Listed here are 9 crystals of space group R3m that contain nitrogen together with their Debye temperature and elastic constant C44, which were computed with SevenNet-0 using SevenNet.

```
crystal      elastic Debye temperature (K)  C44 (GPa)
Sc2Al3In2N7                         580.80      95.28
TiNb3CN3                            524.07     115.56
HfTi2Nb2N5                          509.04     149.50
ZrVCN                               465.36      62.77
TiMoCN                              450.40      69.96
Hf2Ti2TaN5                          435.06     145.47
Al5SbP2N2                           352.10      26.52
Hf2Nb2CrN5                          331.11      52.36
Hf2GeN4                             300.94      30.60
```

The elastic constant C44 and the Debye temperature tend to rise together: where the elastic constant C44 is higher, the Debye temperature is mostly higher too. The tendency does not hold for every pair. HfTi2Nb2N5 has the higher elastic constant C44 (149.50 GPa against 95.28 GPa for Sc2Al3In2N7), yet its Debye temperature of 509.04 K is lower than that of Sc2Al3In2N7, at 580.80 K. Another case of this kind is found in Hf2Ti2TaN5 and ZrVCN. At 145.47 GPa, the elastic constant C44 of Hf2Ti2TaN5 is higher than the 62.77 GPa of ZrVCN, but the Debye temperature of Hf2Ti2TaN5, 435.06 K, is lower than the 465.36 K of ZrVCN. At one end of the range stands Sc2Al3In2N7, whose Debye temperature of 580.80 K is the highest in the table, and at the other end Hf2GeN4, with 300.94 K. Among the 4 crystals that contain hafnium, the Debye temperature averages 394.04 K, whereas the others give a mean of 474.55 K.